Calculated maximum zone-centre phonon frequency without LO shift and elastic constant C12 for crystals of space group R3m

Below are 12 crystals of space group R3m with their maximum zone-centre phonon frequency without LO shift and elastic constant C12. All values were calculated with PBEsol using VASP 6.6.1.

```
crystal,"max. phonon at Γ, no LO shift (cm⁻¹)",C12 (GPa)
MgPb3Te2Se2,210,31.8
Ti2Si3C5,844,114.9
InAlSb2,307,31.6
CuAuI2,150,36.7
ZnHgTeS,291,40.0
Zn2PI,352,38.5
ZrHf2CN,591,111.3
Ge2TeSe,186,23.4
Tl3SbTe3,154,9.2
MgZn2CdO4,596,95.1
Mg2Zn3SeS4,401,52.8
ScCdSbS,341,33.5
```

Values of maximum zone-centre phonon frequency without LO shift range from 150 cm⁻¹ for CuAuI2 to 844 cm⁻¹ for Ti2Si3C5. The elastic constant C12 and the maximum zone-centre phonon frequency without LO shift broadly move together: crystals with a higher elastic constant C12 generally have a higher maximum zone-centre phonon frequency without LO shift. CuAuI2 and InAlSb2 run against this: CuAuI2 has the higher elastic constant C12 (36.7 GPa against 31.6 GPa), yet its maximum zone-centre phonon frequency without LO shift is lower, 150 cm⁻¹ against 307 cm⁻¹. Some of these crystals exist only on paper, and calculations like these do not show which of them can be made.